The following table holds calculated change in volume per atom and distance to the site's neighbours for 8 point defects in crystals that contain tungsten. We run all calculations with PET-OMAD-S in UPET.

<table>
<tr><th>crystal</th><th>crystal structure</th><th>defect</th><th>change in volume (%)</th><th>mean distance to neighbours (Å)</th></tr>
<tr><td>Al12W</td><td>Im-3</td><td>Ga-doped, cell of 26 atoms</td><td>-0.1</td><td>2.82</td></tr>
<tr><td>Ir3W</td><td>P6_3/mmc</td><td>16.7% Ta</td><td>0.3</td><td>2.74</td></tr>
<tr><td>ZrAlWC</td><td>P-6m2</td><td>Ta-doped, cell of 32 atoms</td><td>-1.0</td><td>2.17</td></tr>
<tr><td>WC</td><td>WC type</td><td>O-doped, +0.5% biaxial strain in the (0001) plane, cell of 36 atoms</td><td>0.0</td><td>2.24</td></tr>
<tr><td>Cu5W</td><td>P6_322</td><td>25% Nb</td><td>0.8</td><td>2.61</td></tr>
<tr><td>W</td><td>Pm-3n</td><td>12.5% Ti</td><td>-0.3</td><td>2.92</td></tr>
<tr><td>WSiC2</td><td>P6_3mc</td><td>12.5% Bi</td><td>4.0</td><td>2.24</td></tr>
<tr><td>WMo3</td><td>Cmmm</td><td>16.7% Ta</td><td>1.6</td><td>2.75</td></tr>
</table>

We find no clear link between change in volume per atom and distance to the site's neighbours in these data. The table places WSiC2 with 12.5% Bi at one end of the change in volume per atom range, with 4.0 %, and Ta-doped ZrAlWC at the other, with -1.0 %.